Computed distance to the site's neighbours, substitution energy and change in volume per atom: point defects in crystals that contain oxygen

VASP calculations with PBEsol give the distance to the site's neighbours, substitution energy and change in volume per atom listed here for 14 point defects in crystals that contain oxygen.

| crystal | crystal structure | defect | mean distance to neighbours (Å) | substitution energy (eV) | change in volume (%) |
|---|---|---|---|---|---|
| Ba2ZrNbO6 | P4/mmm | Ag-doped, cell of 40 atoms | 2.98 | 4.953 | -0.91 |
| Sr2ZrHfO6 | I4/m | Y-doped, cell of 30 atoms | 2.60 | 1.439 | -1.07 |
| La2O3 | P-3m1 | Y-doped, cell of 30 atoms | 2.41 | -0.135 | -1.43 |
| Ag5Pb2O6 | P-31m | Na-doped, cell of 26 atoms | 2.27 | -2.304 | 0.78 |
| LiTaO3 | R3c | Be-doped, cell of 40 atoms | 2.23 | 1.467 | -1.11 |
| FeAl2O4 | spinel | Ag-doped, cell of 28 atoms | 2.12 | 1.142 | 2.32 |
| FeBO3 | R-3c | Sn-doped, cell of 40 atoms | 2.06 | -1.200 | 2.68 |
| Ba6Ni5O15 | R32 | Pt-doped, cell of 26 atoms | 2.01 | 0.437 | 2.73 |
| BiFeO3 | R3c | Mn-doped, cell of 30 atoms | 1.96 | -0.931 | -0.41 |
| Cr2CdO4 | spinel | Ga-doped, cell of 28 atoms | 1.93 | -0.135 | -2.15 |
| Zn2Al3InO8 | Cm | Ga-doped, cell of 28 atoms | 1.91 | 2.931 | 1.18 |
| IrRuO4 | Cmmm | N-doped, −1.5% biaxial strain in the (100) plane, cell of 24 atoms | 1.91 | 1.967 | 0.08 |
| MgZn3O4 | P3m1 | Ga-doped, −2% biaxial strain in the (0001) plane, cell of 32 atoms | 1.89 | -0.201 | 0.57 |
| AlGaO3 | R3 | Si-doped, cell of 40 atoms | 1.83 | 3.069 | 1.18 |

Here the substitution energy says little about the change in volume per atom. Split by whether they contain aluminium, the crystals give mean substitution energy values of 2.381 eV (3 crystals) and 0.487 eV (the rest). All defects are neutral, and their energies are for atoms exchanged with the pure elements.